Density of states near the Fermi level, outward shift of the neighbours and maximum shift of a host atom of 14 point defects in crystals that contain boron, from PBEsol calculations in VASP.

```
crystal  crystal structure                                               defect  DOS within 0.4 eV of the Fermi level (states/eV per atom)  mean outward shift of neighbours (Å)  max. shift of a host atom (Å)
RuB2                  Pmmn                          B vacancy, cell of 23 atoms                                                      0.208                                 -0.08                            0.1
Re7B3               P6_3mc                          B vacancy, cell of 39 atoms                                                      0.534                                 -0.04                            0.1
GaBSb2                 R3m  Sb vacancy (next to 3 B and 1 Ga), cell of 27 atoms                                                      0.170                                 -0.82                            2.9
InBP2                  R3m                    P-on-B antisite, cell of 28 atoms                                                      0.155                                  0.29                            0.4
B3AsN2                P3m1                         As vacancy, cell of 53 atoms                                                      0.094                                 -0.36                            0.6
MoB2                  R-3m            B vacancy (site 2 of 2), cell of 23 atoms                                                      0.303                                 -0.06                            0.1
MgScB4                Pmmm            B vacancy (site 2 of 2), cell of 23 atoms                                                      0.260                                  0.16                            0.2
B2AsN                   Pm           As vacancy (site 1 of 3), cell of 23 atoms                                                      0.209                                 -0.31                            0.6
LaB6                 Pm-3m                         La vacancy, cell of 27 atoms                                                      0.062                                 -0.01                            0.0
ScTaB4                Pmmm                  Sc-on-Ta antisite, cell of 24 atoms                                                      0.149                                  0.00                            0.0
CaRh2B2               Fddd                  Ca-on-Rh antisite, cell of 30 atoms                                                      0.324                                  0.30                            0.7
Sc2BC2              I4/mmm                         Sc vacancy, cell of 24 atoms                                                      0.361                                  0.13                            0.3
WB2               P6_3/mmc            B vacancy (site 3 of 3), cell of 47 atoms                                                      0.277                                 -0.09                            0.1
AlB2PN2               Imm2            N vacancy (next to 4 B), cell of 29 atoms                                                      0.209                                  0.24                            0.3
```

The B vacancy in Re7B3 tops the table in density of states near the Fermi level with 0.534 states/eV per atom, and the La vacancy in LaB6 comes last with 0.062 states/eV per atom. Outward shift of the neighbours and density of states near the Fermi level show no clear relation in this table.